Here we give the minimum direct gaps of 21 crystals of three elements. The values come from SCAN0 calculations in VASP. The crystal structures were relaxed beforehand with r2SCAN. The calculations do not give the mean atomic mass. We obtain it from the formula.

| crystal | structure | mean atomic mass (u) | minimum direct gap (eV) |
|---|---|---|---|
| ReTeS | F-43m | 115.3 | 1.85 |
| Zn2CdTe3 | P3m1 | 104.3 | 2.58 |
| Zn2CdSe3 | P3m1 | 80.0 | 2.75 |
| Al3GaSb4 | R3m | 79.7 | 1.89 |
| TiZnBr6 | R-3 | 74.1 | 3.19 |
| Ba3In2O6 | I4/mmm | 67.1 | 3.71 |
| GaAlAs2 | P3m1 | 61.6 | 2.36 |
| Al2GaAs3 | P3m1 | 58.1 | 2.75 |
| GaAl3As4 | R3m | 56.3 | 2.90 |
| NaInS2 | I-42d | 50.5 | 3.97 |
| Zn2CdO3 | P3m1 | 48.5 | 2.31 |
| HfTiO4 | Pmc2_1 | 48.4 | 5.79 |
| Al2BAs3 | P3m1 | 48.3 | 1.96 |
| LiTaO3 | R3c | 47.2 | 6.44 |
| HfSiO4 | I4_1/amd | 45.1 | 8.66 |
| CdTiO3 | R3c | 41.7 | 5.17 |
| ZnGeO3 | R3c | 37.2 | 4.76 |
| SrTiO3 | R3c | 36.7 | 4.63 |
| LiMgAs | half-Heusler | 35.4 | 3.51 |
| TiZnF6 | R-3 | 28.4 | 7.57 |
| CaTiO3 | R3c | 27.2 | 5.56 |

Of all crystals here, HfSiO4 has the largest minimum direct gap. Its value is 8.66 eV. The smallest minimum direct gap belongs to ReTeS, with 1.85 eV. The table shows a trend. When the minimum direct gap is larger, the mean atomic mass is mostly lower. Al2BAs3 and TiZnBr6 are a counterexample. With 3.19 eV against 1.96 eV, TiZnBr6 has the larger minimum direct gap. But its mean atomic mass is higher: 74.1 u, against 48.3 u for Al2BAs3. Compare HfTiO4 with LiMgAs as well. Their minimum direct gaps are 5.79 eV and 3.51 eV, so the minimum direct gap of HfTiO4 is larger. Their mean atomic masses are 48.4 u and 35.4 u. The mean atomic mass of HfTiO4 is thus higher, which again goes against the trend. Of the crystals here, 5 contain aluminium. For them the mean minimum direct gap is 2.37 eV, against 4.53 eV for the others.